This table collects the surface energy and band gap of 7 films that contain fluorine. The values come from WC calculations carried out in SIESTA.

| crystal | crystal structure | film | surface energy (J/m²) | band gap (eV) |
|---|---|---|---|---|
| LiAgF2(100) | Pmn2_1 | 9.4 Å | 0.394 | 1.0 |
| ZnF2(110) | rutile | 6.7 Å | 0.503 | 3.8 |
| Na2LiF3(10-10) | P-3m1 | 8.2 Å | 0.813 | 5.3 |
| LaOF(11-20) | R-3m | 4.0 Å | 0.880 | 4.2 |
| Cs4PF(100) | Pmn2_1 | 11.4 Å | 0.259 | 0.0 |
| SrF2(311) | fluorite | 10.6 Å | 1.056 | 5.8 |
| LuF3(11-20) | P-3m1 | 5.8 Å | 0.583 | 6.5 |

Of all entries, SrF2(311) has the highest surface energy, at 1.056 J/m². Cs4PF(100) has the lowest, at 0.259 J/m². The surface energy and the band gap broadly increase together across the table. Compare LaOF(11-20) and LuF3(11-20). The surface energy is higher for LaOF(11-20) (0.880 J/m²) than for LuF3(11-20) (0.583 J/m²), while the band gap is smaller for LaOF(11-20) (4.2 eV) than for LuF3(11-20) (6.5 eV).